For 14 films with (100) faces, the density of states near the Fermi level and work function were calculated with optB86b-vdW using VASP, and the results are given in the table. The calculations were carried out on structures that had already been relaxed with PBEsol.

```
crystal          crystal structure                    film  DOS within 0.2 eV of the Fermi level (states/eV per atom)  work function (eV)
IrO2(100)                   rutile                  13.5 Å                                                      0.717                 6.3
Ir2SO3(100)                      –   9 Å, S at the surface                                                      0.508                 5.5
SiGe2C(100)                 Pmn2_1                   9.3 Å                                                      0.264                 4.6
Ta2AlGa4In(100)                  –  8 Å, In at the surface                                                      0.548                 4.6
Ta2AlGa4Tl(100)                  –  8 Å, Tl at the surface                                                      0.575                 4.5
WMoSi4(100)                   Cmmm                   9.0 Å                                                      0.461                 4.5
ZrPtSi2(100)                Pmn2_1                   8.1 Å                                                      0.387                 4.3
TaMo2(100)                    Fmmm                   9.5 Å                                                      1.031                 4.2
LaAl3Cu(100)                     –  8 Å, Cu at the surface                                                      0.633                 4.1
TiNbSi2(100)                     –  7 Å, Nb at the surface                                                      0.662                 4.0
La2Al6NiCu(100)                  –  8 Å, Ni at the surface                                                      0.693                 4.0
NbAsP(100)                       –  8 Å, As at the surface                                                      0.430                 3.9
HfWO4(100)                    Pmmm                   7.6 Å                                                      0.275                 3.8
BaMgCdGe2(100)                   –  9 Å, Cd at the surface                                                      0.391                 3.5
```

For the crystals considered here, density of states near the Fermi level and work function vary largely independently of each other. Averaged over the 3 crystals that contain tantalum, the density of states near the Fermi level is 0.718 states/eV per atom. For the other crystals, the average is 0.493 states/eV per atom.